Crystals of three elements, calculated maximum lasting d-shell moment and quasiparticle mass enhancement

Calculated values (PBEsol+DMFT, w2dynamics 1.1.5 on the bands of Quantum ESPRESSO 7.5) of the maximum lasting d-shell moment and quasiparticle mass enhancement are listed for 13 crystals of three elements. The geometries used here come from a relaxation with PBEsol. The DMFT results are for the paramagnetic state at 600 K.

| crystal | max. lasting moment of a d shell (μB) | mass enhancement |
|---|---|---|
| Co3Ni2Cu3 (P2/m) | 1.230 | 3.07 |
| FeNiP (P-62m) | 0.983 | 2.44 |
| TiVO4 (Pmn2_1) | 0.772 | 2.32 |
| CoNiPt4 (P4/mmm) | 1.305 | 2.08 |
| Nb3Co4Ag (R-3m) | 0.613 | 1.69 |
| MnFeIr6 (P4/mmm) | 1.090 | 1.66 |
| MnCrB2 (P2/c) | 0.656 | 1.57 |
| AlFe2Sn (Heusler) | 0.364 | 1.52 |
| Sc2CoSn (P4/mmm) | 0.444 | 1.49 |
| InNi3N (Pm-3m) | 0.013 | 1.30 |
| PdSnBr6 (R-3) | 0.324 | 1.28 |
| TiVSi4 (F222) | 0.135 | 1.15 |
| PdPt3Se8 (R-3) | 0.064 | 1.01 |

The largest maximum lasting d-shell moment belongs to CoNiPt4, at 1.305 μB. The smallest belongs to InNi3N, at 0.013 μB. Quasiparticle mass enhancement and maximum lasting d-shell moment mostly rise together: a larger quasiparticle mass enhancement usually means a larger maximum lasting d-shell moment.

Counterexample: FeNiP and CoNiPt4. Quasiparticle mass enhancement: 2.44 and 2.08. Maximum lasting d-shell moment: 0.983 μB and 1.305 μB. So FeNiP has the larger quasiparticle mass enhancement and yet the smaller maximum lasting d-shell moment. The 4 crystals that contain cobalt have a mean maximum lasting d-shell moment of 0.898 μB, the others one of 0.489 μB.